Here 8 films with (10-10) faces appear with their work function, net spin moment per atom and density of states near the Fermi level, each computed with r2SCAN using the unnamed plane-wave code. Before these calculations, PBEsol relaxes the crystal structures.

| crystal | crystal structure | film | work function (eV) | net moment per atom (μB) | DOS within 0.2 eV of the Fermi level (states/eV per atom) |
|---|---|---|---|---|---|
| Ni(10-10) | hcp | 16.9 Å | 4.77 | 0.708 | 1.519 |
| FeNi(10-10) | R-3m | 5.7 Å | 4.57 | 1.861 | 0.886 |
| MnPdGe(10-10) | – | 10 Å, Pd at the surface | 4.45 | 1.260 | 0.320 |
| NiPd(10-10) | R-3m | 6.1 Å | 4.75 | 0.573 | 0.774 |
| FeSn(10-10) | P6/mmm | 12.0 Å | 4.28 | 1.159 | 0.621 |
| Co2Rh(10-10) | P-3m1 | 8.9 Å | 4.78 | 1.494 | 0.914 |
| Mn5Ni2Pd3Ge5(10-10) | – | 10 Å, Ni at the surface | 4.48 | 1.294 | 0.395 |
| Mn5Pd3Pt2Ge5(10-10) | – | 10 Å, Pt at the surface | 4.69 | 1.275 | 0.325 |

The density of states near the Fermi level peaks at 1.519 states/eV per atom for Ni(10-10) and bottoms out at 0.320 states/eV per atom for MnPdGe(10-10). In most pairs of crystals, the one with the larger work function also has the higher density of states near the Fermi level. Compare Mn5Pd3Pt2Ge5(10-10) with FeSn(10-10): Mn5Pd3Pt2Ge5(10-10) has the larger work function (4.69 eV versus 4.28 eV) but the lower density of states near the Fermi level (0.325 states/eV per atom versus 0.621 states/eV per atom). The 3 crystals that contain germanium have a mean density of states near the Fermi level of 0.347 states/eV per atom, the others one of 0.943 states/eV per atom.